The table summarizes the maximum gap near the Fermi level and substitution energy computed for 8 carbon-doped crystals, using the PBEsol method as implemented in Quantum ESPRESSO 7.5.

<table>
<tr><th>crystal</th><th>crystal structure</th><th>defect</th><th>max. gap near the Fermi level (eV)</th><th>substitution energy (eV)</th></tr>
<tr><td>GaAlP2</td><td>P3m1</td><td>C-doped, cell of 36 atoms</td><td>1.37</td><td>2.29</td></tr>
<tr><td>Li4NF</td><td>I4_1/a</td><td>C-doped, cell of 48 atoms</td><td>1.25</td><td>4.14</td></tr>
<tr><td>InAlN2</td><td>Cm</td><td>C-doped, +1% biaxial strain in the (10-10) plane, cell of 32 atoms</td><td>0.98</td><td>3.91</td></tr>
<tr><td>Sr2NCl</td><td>R-3m</td><td>C-doped, +1% biaxial strain in the (0001) plane, cell of 28 atoms</td><td>0.84</td><td>3.99</td></tr>
<tr><td>Ge3N4</td><td>I-43d</td><td>C-doped, cell of 28 atoms</td><td>0.76</td><td>2.50</td></tr>
<tr><td>SrTiO3</td><td>I4/mcm</td><td>C-doped, cell of 40 atoms</td><td>0.75</td><td>8.75</td></tr>
<tr><td>ScAlN2</td><td>R-3m</td><td>C-doped, cell of 28 atoms</td><td>0.44</td><td>4.26</td></tr>
<tr><td>YScAl2N4</td><td>R-3m</td><td>C-doped, cell of 32 atoms</td><td>0.34</td><td>4.22</td></tr>
</table>

As a general tendency, crystals whose maximum gap near the Fermi level is larger have a lower substitution energy. One counterexample is found in C-doped Li4NF, whose maximum gap near the Fermi level is larger than that of C-doped Ge3N4 (1.25 eV against 0.76 eV) while its substitution energy is higher (4.14 eV against 2.50 eV). With 1.37 eV, the maximum gap near the Fermi level of C-doped GaAlP2 is the largest in the set. The smallest maximum gap near the Fermi level, 0.34 eV, is calculated for C-doped YScAl2N4. Neutral defects are considered, with energies referenced to the pure elements as the source and sink of atoms.